Calculated substitution energy and change in volume per atom for point defects in crystals that contain aluminium

Here I have collected substitution energy and change in volume per atom for 17 point defects in crystals that contain aluminium. All values were calculated with HSE06, using the unnamed code.

```
crystal	crystal structure	defect	substitution energy (eV)	change in volume (%)
AlRh	CsCl type	Pt-doped, cell of 32 atoms	0.82	0.6
Al3Rh2Ru	P4/mmm	Pb-doped, cell of 24 atoms	3.52	3.3
AlAgTe2	I-42d	Cd-doped, cell of 32 atoms	1.28	1.0
BaAl2Se2S2	Cccm	P-doped, cell of 28 atoms	2.97	0.4
BaAl2O4	P6_322	S-doped, cell of 42 atoms	3.21	4.5
Mn2Al	I4/mmm	Re-doped, cell of 27 atoms	-1.81	1.6
Al2CuAgTe4	I-4	Bi-doped, cell of 32 atoms	2.02	0.5
Ti2AlC	P6_3/mmc	N-doped, cell of 32 atoms	-1.88	-0.7
Al2WMo5	P-4m2	Mn-doped, cell of 32 atoms	2.41	-1.1
Al3Ru4Mo	I4/mmm	Ir-doped, cell of 32 atoms	-0.68	0.1
Al5Mo	R-3c	Hg-doped, cell of 48 atoms	1.13	1.0
Al6CoRh2Ru3	Cmmm	Ir-doped, cell of 48 atoms	-1.72	0.6
TiAlCu2	Heusler	Cd-doped, cell of 32 atoms	0.92	1.1
AlPd	CsCl type	Au-doped, cell of 32 atoms	1.34	0.7
Al6C3N2	R-3m	Ga-doped, cell of 44 atoms	1.29	0.3
Ti5Al2C3	R-3m	Ge-doped, cell of 40 atoms	-0.53	-0.6
Al2Ru	Fddd	Fe-doped, cell of 48 atoms	2.98	-0.5
```

The highest substitution energy in the table belongs to Pb-doped Al3Rh2Ru (3.52 eV), the lowest to N-doped Ti2AlC (−1.88 eV). In this table I see no clear relation between change in volume per atom and substitution energy. The mean substitution energy is −0.50 eV for the 3 crystals that contain titanium and 1.34 eV for the rest. All defects are taken as neutral. Their energies refer to atoms exchanged with the pure elements.